## Computed minimum direct gap, electron affinity and ionisation energy for films that contain lead

The table lists the minimum direct gap, electron affinity and ionisation energy of 11 films that contain lead, calculated with PBE in PySCF. The crystal structures come from a prior relaxation with PBEsol.

```
crystal          crystal structure    film  minimum direct gap (eV)  electron affinity (eV)  ionisation energy (eV)
Pb3TeSe2(110)               I4/mmm   9.3 Å                    0.620                   3.772                    4.39
SnPbTeSe(11-20)                R3m   8.7 Å                    0.826                   3.853                    4.63
Pb3TeSeS(100)                 I4mm   4.4 Å                    1.393                   3.488                    4.83
SnPb2TeSe2(100)               Imm2   8.7 Å                    0.519                   3.806                    4.33
PbSe(110)                rock salt   8.7 Å                    1.125                   3.603                    4.66
Pb2SeS(100)                 Pmn2_1   8.6 Å                    1.118                   3.422                    4.43
PbS(110)                 rock salt  12.5 Å                    1.052                   3.326                    4.38
SnPbSe2(11-20)                R-3m   8.5 Å                    0.857                   3.686                    4.51
Pb2TeS(11-20)                 R-3m   8.7 Å                    1.160                   3.581                    4.65
CsPbBr3(010)                  Pnma   4.5 Å                    3.886                   2.527                    6.40
SnPbTeS(11-20)                 R3m   6.5 Å                    0.468                   3.823                    4.16
```

The highest ionisation energy belongs to CsPbBr3(010) (6.40 eV), the lowest to SnPbTeS(11-20) (4.16 eV). Where the minimum direct gap is larger, the ionisation energy is mostly higher too. Counter to this tendency, the ionisation energy of Pb2SeS(100) (4.43 eV) is lower than that of SnPbTeSe(11-20) (4.63 eV), even though the minimum direct gap of Pb2SeS(100) is larger (1.118 eV vs 0.826 eV).